**Calculated gap between filled and empty levels and change in volume per atom of tellurium-doped crystals that contain selenium**

The data cover 10 tellurium-doped crystals that contain selenium. Their gap between filled and empty levels and change in volume per atom were computed in VASP at the PBEsol level.

| crystal | crystal structure | defect | gap between filled and empty levels (eV) | change in volume (%) |
|---|---|---|---|---|
| PdSeS | Pca2_1 | Te-doped, cell of 24 atoms | 0.0 | 1.517 |
| Cu2ZnSnSe4 | I-42m | Te-doped, cell of 32 atoms | 0.0 | 2.095 |
| Ag2Se | P2_12_12_1 | Te-doped, cell of 24 atoms | 0.0 | 2.071 |
| MgHgSe2 | P6_3mc | Te-doped, cell of 32 atoms | 0.2 | 1.437 |
| MnSe | rock salt | Te-doped, cell of 28 atoms | 0.3 | 1.405 |
| Cd4Se3S | P3m1 | Te-doped, cell of 32 atoms | 0.5 | 1.265 |
| Cd6Se5S | P3m1 | Te-doped, cell of 36 atoms | 0.5 | 1.107 |
| VCu3Se4 | P-43m | Te-doped, cell of 32 atoms | 0.8 | 1.023 |
| AlCuSe2 | I-42d | Te-doped, cell of 32 atoms | 0.9 | 1.510 |
| BeSe | zinc blende | Te-doped, cell of 54 atoms | 2.4 | 1.086 |

The gap between filled and empty levels mostly falls as the change in volume per atom rises. Crystals with a larger change in volume per atom usually show a smaller gap between filled and empty levels. Te-doped AlCuSe2 and Te-doped Cd4Se3S go against this tendency. Te-doped AlCuSe2 has the larger change in volume per atom of the two (1.510 % against 1.265 %). Yet its gap between filled and empty levels is larger (0.9 eV against 0.5 eV).